The following table gives the bulk modulus, Poisson's ratio, Young's modulus and mean nearest-neighbour distance for 18 crystals that contain cadmium. These values come from PET-OMAD-S calculations carried out in UPET.

\begin{tabular}{lrrrrr}
\hline
crystal & structure & bulk modulus (GPa) & Poisson's ratio & Young's modulus (GPa) & mean nearest-neighbour distance (Å) \\
\hline
Cd2Pb3Te5 & C2/m & 44 & 0.32 & 48.93 & 3.063 \\
MgCdGe & half-Heusler & 54 & 0.31 & 62.58 & 2.763 \\
Cd8CuPt3 & Pm-3m & 88 & 0.44 & 33.56 & 2.700 \\
Cd4TeSe2S & P-42m & 50 & 0.37 & 40.43 & 2.603 \\
Be3Cd5Te8 & Cm & 45 & 0.32 & 49.26 & 2.579 \\
Zn3CdTe2Se2 & Cmm2 & 52 & 0.32 & 56.35 & 2.533 \\
Zn2Cd2TeSe3 & Cm & 51 & 0.34 & 49.70 & 2.533 \\
CdS & zinc blende & 60 & 0.37 & 45.37 & 2.524 \\
Zn3CdTeSe3 & R3m & 56 & 0.32 & 61.38 & 2.502 \\
Cd4P2Se & P-6m2 & 46 & 0.39 & 29.40 & 2.497 \\
MgCdHgS3 & P3m1 & 58 & 0.38 & 42.12 & 2.488 \\
Ba3CdF8 & Pm-3m & 71 & 0.37 & 56.57 & 2.480 \\
BeCd3Se2S2 & P3m1 & 59 & 0.36 & 49.24 & 2.403 \\
Zn3CdTeS3 & P3m1 & 62 & 0.33 & 64.27 & 2.386 \\
Zn3Cd2SeS4 & R3m & 65 & 0.33 & 64.71 & 2.367 \\
BeCdSi2As4 & I-4 & 71 & 0.26 & 100.21 & 2.343 \\
CdO & wurtzite & 102 & 0.44 & 37.48 & 2.186 \\
CdSnN2 & R3m & 116 & 0.35 & 104.10 & 2.086 \\
\hline
\end{tabular}

Crystals with a higher Young's modulus tend to have a lower Poisson's ratio. CdSnN2 departs from this trend. Its Young's modulus is higher than that of Cd2Pb3Te5 (104.10 GPa against 48.93 GPa), yet its Poisson's ratio is higher (0.35 against 0.32).